**Ionisation energy, electron affinity and minimum direct gap across a set of films with (010) faces**

Calculated with PBE+D4 in CP2K, the ionisation energy, electron affinity and minimum direct gap of 6 films with (010) faces are collected in the table below. Before these calculations, all structures were relaxed with PBE.

```
crystal,crystal structure,film,ionisation energy (eV),electron affinity (eV),minimum direct gap (eV)
Al4SbAsP2(010),Cm,8.1 Å,5.4,4.30,1.3
ZnCdHg2S4(010),Cm,4.1 Å,5.9,4.15,1.7
GaCuAsCl(010),Cc,11.8 Å,4.7,3.78,0.9
BaS2(010),C2/c,4.8 Å,5.3,3.43,1.9
BiSbO4(010),Cmmm,11.2 Å,6.1,5.35,1.1
Al4InAs2P3(010),Cm,6.0 Å,5.5,5.06,0.7
```

At 6.1 eV, the ionisation energy of BiSbO4(010) is the highest in the set. That of GaCuAsCl(010), 4.7 eV, is the lowest. Taken over the whole table, a larger electron affinity is mostly found together with a higher ionisation energy.

The tendency does not hold for ZnCdHg2S4(010) and Al4SbAsP2(010). Of the two, ZnCdHg2S4(010) has the higher ionisation energy (5.9 eV against 5.4 eV), while its electron affinity is smaller: 4.15 eV against 4.30 eV. On average, the ionisation energy is 5.2 eV for the 3 crystals that contain arsenic and 5.8 eV for the rest.